## Ionisation energy, minimum direct gap and electron affinity for films with (010) faces

Below are ionisation energy, minimum direct gap and electron affinity of 11 films with (010) faces, all computed with PBE+D3(BJ) in SIESTA 5.4.2. The structures used here were relaxed with PBEsol in advance.

```
crystal          crystal structure    film  ionisation energy (eV)  minimum direct gap (eV)  electron affinity (eV)
ZnCdHg4Se6(010)                 Cm   6.4 Å                    5.45                     1.34                   4.113
SiGeSnN4(010)               P2_1/m   7.8 Å                    5.52                     0.27                   5.247
CsPbBr3(010)                  Pnma   9.1 Å                    5.76                     3.25                   2.506
La2S2O(010)                   Pnma   6.1 Å                    4.67                     2.03                   2.642
Al4AsP3(010)                    Cm   9.8 Å                    5.42                     1.13                   4.521
Si2GeN4(010)                P2_1/m   4.4 Å                    5.81                     0.70                   5.173
GaIn4AsP4(010)                  Cm   4.1 Å                    5.22                     1.77                   3.450
LiAuTe4(010)                  P2/c   4.4 Å                    4.94                     1.02                   4.082
AlIn2P3(010)                  Imm2  12.2 Å                    5.11                     1.68                   3.799
AlGa2As3(010)                   Cm  18.1 Å                    4.91                     1.13                   3.953
Si3GeO8(010)                  Immm   9.0 Å                    7.71                     2.95                   4.767
```

By and large, the crystals with the larger electron affinity are those with the smaller minimum direct gap. Si3GeO8(010) and AlGa2As3(010) break the pattern. The electron affinity of Si3GeO8(010) is larger (4.767 eV against 3.953 eV), but its minimum direct gap is larger (2.95 eV against 1.13 eV).